Table of maximum shift of a host atom and defect formation energy for selenium vacancies

For 12 selenium vacancies, I computed the maximum shift of a host atom and defect formation energy with VASP 6.6.1 at the PBE+D3(BJ) level, and the results are collected in the following table.

```
crystal      crystal structure                                               defect  max. shift of a host atom (Å)  defect formation energy (eV)
ZrHfSe3S                  P3m1           Se vacancy (site 1 of 3), cell of 23 atoms                           0.05                          3.80
Ga8Se7S                     P1           Se vacancy (site 6 of 7), cell of 31 atoms                           0.22                          2.85
NbVSe4                   P-6m2           Se vacancy (next to 3 V), cell of 23 atoms                           0.71                          2.06
ZrSeS                    P-6m2                         Se vacancy, cell of 23 atoms                           0.53                          2.16
WMo3Te5Se3                  Pm  Se vacancy (next to 2 Mo and 1 W), cell of 23 atoms                           0.12                          2.56
W3MoSeS7                  P3m1                         Se vacancy, cell of 47 atoms                           0.08                          2.67
ZrHfSnSe6                 P3m1           Se vacancy (site 5 of 6), cell of 35 atoms                           0.08                          3.45
ZrHf3Te2Se6                 Pm           Se vacancy (site 1 of 6), cell of 23 atoms                           0.08                          3.89
GeSn3Se8                  C2/m           Se vacancy (site 1 of 4), cell of 23 atoms                           0.56                          1.35
TiPt3Se7S                   Pm           Se vacancy (site 6 of 7), cell of 23 atoms                           0.08                          1.96
TaMoSe4                  P-6m2          Se vacancy (next to 3 Ta), cell of 23 atoms                           0.14                          2.92
ZrHf3Se8                  P2/m           Se vacancy (site 4 of 4), cell of 23 atoms                           0.06                          3.81
```

Crystals with a larger maximum shift of a host atom mostly have a lower defect formation energy. The tendency does not hold for the Se vacancy in Ga8Se7S and the Se vacancy in TiPt3Se7S. The maximum shift of a host atom is 0.22 Å for the Se vacancy in Ga8Se7S and 0.08 Å for the Se vacancy in TiPt3Se7S, so it is larger for the Se vacancy in Ga8Se7S, whereas the defect formation energy of the Se vacancy in Ga8Se7S (2.85 eV) is higher than that of the Se vacancy in TiPt3Se7S (1.96 eV). Crystals that contain hafnium, of which there are 4, average 3.74 eV in defect formation energy, while the others average 2.32 eV. The defect energies are for neutral defects, with atoms exchanged with the pure elements.